## Calculated ionisation energy, electron affinity, minimum direct gap and surface energy of films that contain phosphorus

The table below gives the ionisation energy, electron affinity, minimum direct gap and surface energy of 13 films that contain phosphorus. I calculated all values with r2SCAN+rVV10 in the unnamed code.

```
crystal,crystal structure,film,ionisation energy (eV),electron affinity (eV),minimum direct gap (eV),surface energy (J/m²)
Al4GaP5(100),Imm2,7.8 Å,5.95,4.229,1.8,1.13
GaP(110),zinc blende,7.8 Å,5.61,4.155,2.1,1.04
ZnSnAsP(010),Cc,12.2 Å,5.22,4.492,1.0,0.86
HgP4(010),P2_1/c,7.8 Å,5.07,4.457,0.8,0.88
CoP2(010),P2_1/c,11.1 Å,5.39,5.158,0.4,2.06
LaZnPO(100),P4/nmm,8.0 Å,4.05,2.540,1.6,1.16
Li3PS4(100),I-42m,11.1 Å,5.99,3.352,2.7,0.63
YPO4(110),I4_1/amd,7.3 Å,7.61,2.367,5.2,1.24
Al2PN(11-20),P3m1,8.7 Å,5.23,3.726,1.5,0.52
Al4SbAsP2(11-20),R3m,4.0 Å,5.90,3.650,2.3,0.73
In6SbAs2P3(10-10),P31m,12.8 Å,5.17,3.987,1.2,0.65
Ga3As2P(100),I-4m2,4.0 Å,5.46,3.609,1.9,0.73
In3SbAsP(100),Imm2,8.7 Å,4.91,3.998,0.9,0.64
```

No clear trend links the surface energies in the table to the electron affinities. The 5 crystals that contain arsenic have a mean surface energy of 0.72 J/m², and the others one of 1.08 J/m². The surface energy ranges from 0.52 J/m² for Al2PN(11-20) to 2.06 J/m² for CoP2(010).